The following table gives the volume per atom, Poisson's ratio, effective electron mass and Debye temperature of 7 crystals that contain titanium. The values are results of LDA calculations carried out in CP2K 2026.2.

| crystal | structure | volume per atom (Å³) | Poisson's ratio | electron mass (mₑ) | elastic Debye temperature (K) |
|---|---|---|---|---|---|
| TiNiSi | half-Heusler | 13.6 | 0.2604 | 0.9 | 610.30 |
| Mg2TiSiO6 | R3 | 9.3 | 0.2657 | 2.0 | 822.21 |
| TiSiO4 | Cmmm | 8.9 | 0.2659 | 0.8 | 945.98 |
| TiNiGe | half-Heusler | 14.1 | 0.2681 | 0.9 | 507.05 |
| TiCoBi | half-Heusler | 17.2 | 0.3231 | 2.1 | 312.03 |
| TiCd2SnO6 | R3 | 12.1 | 0.3601 | 0.3 | 399.43 |
| TiSiO4 | F-43m | 20.1 | 0.4019 | 3.3 | 450.22 |

- The Poisson's ratio ranges from 0.2604 for TiNiSi to 0.4019 for TiSiO4 (F-43m).
- The Poisson's ratio and the Debye temperature broadly run against each other: crystals whose Poisson's ratio is higher mostly have a lower Debye temperature.
- The tendency fails for TiSiO4 (Cmmm) relative to TiNiSi: the Poisson's ratio is higher for TiSiO4 (Cmmm) (0.2659, as against 0.2604), whereas the Debye temperature is higher (945.98 K, as against 610.30 K).
- For TiSiO4 (Cmmm) and TiNiGe the Poisson's ratio is nearly equal (0.2659, 0.2681), while the Debye temperature differs markedly (945.98 K, 507.05 K).

LDA usually gives volumes slightly smaller than measured, and hence densities slightly too high.